### Longitudinal speed of sound, Debye temperature, Young's modulus and elastic constant C13 for a set of crystals that contain strontium

For 8 crystals that contain strontium, the table gives the longitudinal speed of sound, Debye temperature, Young's modulus and elastic constant C13 as obtained from PET-OMAD-S calculations carried out with UPET 0.3.1.

```
crystal,structure,longitudinal speed of sound (km/s),elastic Debye temperature (K),Young's modulus (GPa),C13 (GPa)
SrZnPdSi2,I-4m2,5.201,375.3,129,68
SrAl2Ag2,I4/mmm,4.047,241.1,59,54
SrCuP,P6_3/mmc,5.122,375.1,117,35
SrMg4Si3,P4/mmm,6.342,455.9,93,30
SrWS4,I4_1/a,3.524,196.5,35,28
SrP,P-62m,4.796,303.0,69,27
SrAl2Bi2,P6_3/mmc,3.423,207.9,58,24
BaSrIN,R3m,3.524,214.1,53,22
```

Of the crystals listed, SrZnPdSi2 has the highest elastic constant C13, 68 GPa, and BaSrIN the lowest, 22 GPa. As a rule, though not always, a crystal with a higher elastic constant C13 also has a higher Young's modulus. The trend does not hold for SrAl2Ag2 and SrMg4Si3. With 54 GPa, SrAl2Ag2 has the higher elastic constant C13 (against 30 GPa for SrMg4Si3), but its Young's modulus is lower: 59 GPa against 93 GPa.